**Lattice parameter a and lattice parameter b for a set of crystals of space group Pmc2_1 that contain germanium**

For 8 crystals of space group Pmc2_1 that contain germanium, we calculated the lattice parameter a and lattice parameter b using PET-MAD-S 1.6 as implemented in UPET, and the results are collected here.

| crystal | a (Å) | b (Å) |
|---|---|---|
| Ni2SiGe | 3.35 | 5.7641 |
| CoNiSiGe | 3.25 | 5.8298 |
| CoNiGe2 | 3.37 | 5.8904 |
| NiPtSiGe | 3.47 | 5.9627 |
| NiPtGe2 | 3.53 | 6.0517 |
| NiPdSiGe | 3.39 | 6.0674 |
| NiPdGe2 | 3.45 | 6.1135 |
| Si3Ge | 3.87 | 6.7007 |

Si3Ge shows the largest lattice parameter a in the table, at 3.87 Å, while CoNiSiGe shows the smallest, at 3.25 Å. The lattice parameter b and the lattice parameter a broadly rise together: where the lattice parameter b is larger, the lattice parameter a is mostly larger. The trend does not hold for NiPdSiGe and NiPtSiGe. Although NiPdSiGe has the larger lattice parameter b (6.0674 Å versus 5.9627 Å), its lattice parameter a of 3.39 Å is smaller than the 3.47 Å of NiPtSiGe.